The table summarizes the elastic constant C33, shear modulus and band gap computed for 10 crystals of space group P-3m1, using the PBE method as implemented in Quantum ESPRESSO 7.5. Band gaps obtained with PBE are usually smaller than measured ones.

```
crystal    C33 (GPa)  shear modulus (GPa)  band gap (eV)
TiTl2F6           28                    5           4.16
KTlI2             21                    5           2.97
KTlBr2            28                    6           3.24
KTlCl2            34                    8           3.70
AlInCu2S4        241                   18           1.16
BaMg2Bi2          56                   21           0.44
NaLiNb2O4        247                   98           1.54
YSc2N3           379                  135           0.00
Zr2HfN3          416                  154           0.00
Ti3CN2           504                  191           0.00
```

A steady decline in shear modulus is observed along the series KTlCl2 8 GPa, KTlBr2 6 GPa, KTlI2 5 GPa, in which one element is exchanged for successively heavier members of the same group. Crystals with a higher shear modulus tend to show a higher elastic constant C33 as well.

An exception is provided by BaMg2Bi2 and AlInCu2S4: BaMg2Bi2 has the higher shear modulus (21 GPa against 18 GPa), yet its elastic constant C33 is lower (56 GPa against 241 GPa). The mean shear modulus is 160 GPa for the 3 members that contain nitrogen and 23 GPa for the remainder of the set.